### Computed formation energy and mean nearest-neighbour distance of selected crystals that contain cadmium

The table lists the formation energy and mean nearest-neighbour distance of 10 crystals that contain cadmium, calculated with PET-OMAD-S+D3(BJ) in UPET. The mean atomic mass is not a calculated result but follows directly from the chemical formula.

```
crystal             formation energy (eV/atom)  mean atomic mass (u)  mean nearest-neighbour distance (Å)
CdCu2SiTe4 (I-42m)                       -0.03                    97                               2.5520
InCd2CuSe4 (I-42m)                       -0.40                    90                               2.4563
Mg2Cd2Te3Se (Fmm2)                       -0.58                    92                               2.6430
MgCdHgS3 (P3m1)                          -0.79                    72                               2.4628
Zn4CdS5 (R3m)                            -0.81                    53                               2.3130
Mg2CdSe3 (Cc)                            -0.94                    66                               2.5505
Mg3Cd5S8 (Pm)                            -0.98                    56                               2.4502
Mg3Zn2Cd3S8 (Pm)                         -1.02                    50                               2.3756
Mg3Zn4CdS8 (Pm)                          -1.06                    44                               2.3368
MgCdS2 (I-42d)                           -1.08                    50                               2.4384
```

With 2.6430 Å, the mean nearest-neighbour distance of Mg2Cd2Te3Se is the largest in the set. With 2.3130 Å, that of Zn4CdS5 is the smallest. With some exceptions, the crystals with a higher mean atomic mass are also those with a larger mean nearest-neighbour distance. An exception is InCd2CuSe4: its mean atomic mass is higher than that of Mg2CdSe3 (90 u against 66 u), yet its mean nearest-neighbour distance is smaller (2.4563 Å against 2.5505 Å).